**The density of states near the Fermi level, density, Drude plasma energy and volume per atom of crystals of space group R-3m, calculated**

Calculated values of density of states near the Fermi level, density, Drude plasma energy and volume per atom follow for 12 crystals of space group R-3m. Method: PBE. Program: VASP.

| crystal | DOS within 0.2 eV of the Fermi level (states/eV per atom) | density (g/cm³) | Drude plasma energy (eV) | volume per atom (Å³) |
|---|---|---|---|---|
| Li3Ga2 | 0.191 | 3.5 | 5.58 | 15.23 |
| Zr2CN | 0.259 | 6.9 | 6.38 | 12.62 |
| TiTaC2 | 0.304 | 9.8 | 6.09 | 10.73 |
| HfNbC2 | 0.327 | 10.4 | 5.64 | 11.84 |
| Ga2Ag | 0.335 | 7.5 | 8.72 | 18.27 |
| TiTaB2 | 0.369 | 8.8 | 6.19 | 11.88 |
| Al4Ni | 0.387 | 3.7 | 7.75 | 14.94 |
| CoPtTe2 | 0.753 | 9.4 | 3.41 | 22.56 |
| TiNbAl2 | 0.939 | 4.7 | 4.10 | 17.11 |
| RhMo | 0.943 | 11.1 | 8.12 | 14.86 |
| CoMo | 1.245 | 9.6 | 7.32 | 13.33 |
| Ni2PdPt | 1.534 | 12.9 | 6.38 | 13.46 |

In this set, the density of states near the Fermi level does not follow the Drude plasma energy in any clear way. At the top of the range in Drude plasma energy stands Ga2Ag, with 8.72 eV. At the bottom stands CoPtTe2, with 3.41 eV. With PBE, calculated volumes usually come out slightly large, which makes the densities slightly low.